Here are the calculated ionisation energy and surface energy for 9 films with (11-20) faces that contain carbon, obtained with PBE in Quantum ESPRESSO 7.5.

```
crystal           crystal structure    film  ionisation energy (eV)  surface energy (J/m²)
SiC3(11-20)                     R3m   5.7 Å                   5.078                    1.1
Si3C(11-20)                     R3m   3.4 Å                   5.016                    0.7
Tl2CO(11-20)                   P3m1   7.7 Å                   5.021                    0.6
ZrSiC2(11-20)                   R3m   9.9 Å                   3.606                    1.2
Al2Ga2C3(11-20)                R-3m   8.4 Å                   4.774                    1.5
K2PdC2(11-20)                 P-3m1  10.4 Å                   2.628                    0.3
VTlC2(11-20)                    R3m   7.0 Å                   3.751                   -0.6
HfTiSi2C4(11-20)               P3m1   6.5 Å                   3.875                    1.5
HfSiC2(11-20)                   R3m   5.0 Å                   3.680                    1.7
```

SiC3(11-20) has the highest ionisation energy in the table (5.078 eV). The lowest ionisation energy belongs to K2PdC2(11-20) (2.628 eV). Across these crystals, the surface energy says little about the ionisation energy.